### Table of surface energy and mean nearest-neighbour distance for films that contain aluminium

Calculations with PET-OMAD-S in UPET gave the surface energy and mean nearest-neighbour distance listed here for 12 films that contain aluminium.

| crystal | crystal structure | film | surface energy (J/m²) | mean nearest-neighbour distance (Å) |
|---|---|---|---|---|
| Ba3Al2Si2(010) | Immm | 12.8 Å | 0.635 | 2.8890 |
| AlIr(110) | CsCl type | 14.8 Å | 2.052 | 2.5457 |
| Ti2AlSi3(010) | Amm2 | 5.4 Å | 2.189 | 2.5335 |
| Al3Sb2P(100) | I-4m2 | 4.2 Å | 0.599 | 2.4686 |
| Al4CuRu(101) | P4/mmm | 10.0 Å | 1.226 | 2.4586 |
| AlGa2Sb2P(11-20) | P3m1 | 4.2 Å | 0.482 | 2.4581 |
| Al6Cu3Ir(11-20) | P3m1 | 6.2 Å | 1.368 | 2.4567 |
| TaAlCo2(110) | P4/mmm | 3.9 Å | 2.207 | 2.4518 |
| Al2InAs3(11-20) | P3m1 | 4.2 Å | 0.585 | 2.4458 |
| Al3CoNi2(110) | P4/mmm | 6.0 Å | 1.888 | 2.4241 |
| AlGa2In2P5(11-20) | R3m | 6.0 Å | 0.814 | 2.3916 |
| GaAlN2(100) | Pmn2_1 | 7.9 Å | 2.087 | 1.8579 |

In this set, the mean nearest-neighbour distance did not follow the surface energy in any recognisable pattern.